Table of longitudinal speed of sound, Young's modulus and volume per atom for a set of crystals that contain hafnium

The following table gives calculated values for 14 crystals that contain hafnium. The longitudinal speed of sound, Young's modulus and volume per atom were computed with MACE-MPA-0, and all runs were performed with MACE.

```
crystal,longitudinal speed of sound (km/s),Young's modulus (GPa),volume per atom (Å³)
Hf3WO8 (C222),5.1,121.70,14.207
ZrHfTiNbO8 (Pmmm),7.2,223.72,12.299
ZrHfCo4Si3Ge (Amm2),6.2,234.36,13.777
Hf2TiNbO8 (I-4m2),6.5,196.76,10.511
HfSiC2 (P6_3mc),5.2,74.98,13.458
HfTaO4 (Cmmm),5.7,174.83,12.363
HfWC2 (P4/mmm),6.5,493.79,11.343
HfNbV2N4 (P4/mmm),6.6,271.30,10.272
HfVO4 (Pc),6.2,178.03,10.990
HfZn2SnO6 (P2_1/c),6.2,215.51,11.502
HfO2 (Pa-3),6.1,273.88,11.516
Y2HfTiO7 (C2/m),5.8,99.11,15.950
Hf2Si2SO7 (Cm),5.6,150.01,12.587
HfWSiGe (Pmmm),4.7,161.33,16.415
```

The largest volume per atom in the table belongs to HfWSiGe (16.415 Å³), the smallest to HfNbV2N4 (10.272 Å³). Crystals with a larger volume per atom tend to have a lower longitudinal speed of sound, although the relation is not strict. The comparison of ZrHfTiNbO8 with HfVO4 runs against this tendency. Although the volume per atom of ZrHfTiNbO8 is larger, at 12.299 Å³ compared with 10.990 Å³, its longitudinal speed of sound of 7.2 km/s is higher than the 6.2 km/s of HfVO4. A similar departure is observed when ZrHfCo4Si3Ge is compared with HfTaO4. The volume per atom is larger for ZrHfCo4Si3Ge (13.777 Å³) than for HfTaO4 (12.363 Å³), whereas the longitudinal speed of sound of ZrHfCo4Si3Ge (6.2 km/s) is higher than that of HfTaO4 (5.7 km/s). Although the volume per atom of ZrHfTiNbO8 (12.299 Å³) is close to that of HfTaO4 (12.363 Å³), their longitudinal speeds of sound differ markedly, at 7.2 km/s and 5.7 km/s.